## Computed distance to the site's neighbours and change in volume per atom of point defects in crystals that contain lanthanum

This table gives the distance to the site's neighbours and change in volume per atom of 10 point defects in crystals that contain lanthanum. The values come from r2SCAN+rVV10 calculations run in the unnamed code.

| crystal | crystal structure | defect | mean distance to neighbours (Å) | change in volume (%) |
|---|---|---|---|---|
| La8Pt5Ir | I-4 | 12.5% Hf | 2.7687 | -3.149 |
| LaYO3 | R32 | Sr-doped, cell of 30 atoms | 2.5250 | 1.612 |
| La2Ti2O7 | Cmc2_1 | 7.14% As | 2.5052 | 12.748 |
| LaFeSi | P4/nmm | Zn-doped, cell of 24 atoms | 2.4635 | 0.607 |
| LaGaO3 | R-3c | Pb-doped, cell of 40 atoms | 2.2250 | 4.609 |
| LaYRh6B2 | P4/mmm | 16.7% Ir | 2.1093 | 0.322 |
| LaAlO3 | R-3c | As-doped, cell of 40 atoms | 2.0648 | 3.577 |
| La2MgMnO6 | R-3 | Cu-doped, cell of 40 atoms | 2.0172 | -0.035 |
| LaVO4 | P2_1/c | Hf-doped, cell of 24 atoms | 1.9741 | 3.204 |
| LaNbO4 | I4_1/a | Ge-doped, cell of 48 atoms | 1.7778 | -0.451 |

The distance to the site's neighbours and the change in volume per atom show no clear relation in this table. Sr-doped LaYO3 and La2Ti2O7 with 7.14% As agree closely in distance to the site's neighbours, with 2.5250 Å and 2.5052 Å. They differ clearly in change in volume per atom, with 1.612 % and 12.748 %.